# Lattice parameter a and density of crystals of space group R3m that contain chlorine

Below are lattice parameter a and density of 8 crystals of space group R3m that contain chlorine. None of the values is measured. They were computed in SIESTA with LDA.

```
crystal,a (Å),density (g/cm³)
AgBiNCl,3.615,8.18
CuBiNCl,3.495,7.99
LiInNCl,3.426,4.80
NiAgSbCl,3.348,7.22
NbPCl,3.306,4.43
NbBiCl,3.212,8.05
LiGaNCl,3.182,4.15
LiAlNCl,3.092,2.95
```

AgBiNCl has the largest lattice parameter a in the table: 3.615 Å. LiAlNCl has the smallest: 3.092 Å. The density and the lattice parameter a tend to rise together. Crystals with a higher density mostly have a larger lattice parameter a. Compare NbBiCl with LiInNCl. The density of NbBiCl is higher, at 8.05 g/cm³ against 4.80 g/cm³. The lattice parameter a of NbBiCl is smaller, at 3.212 Å against 3.426 Å. This breaks the trend.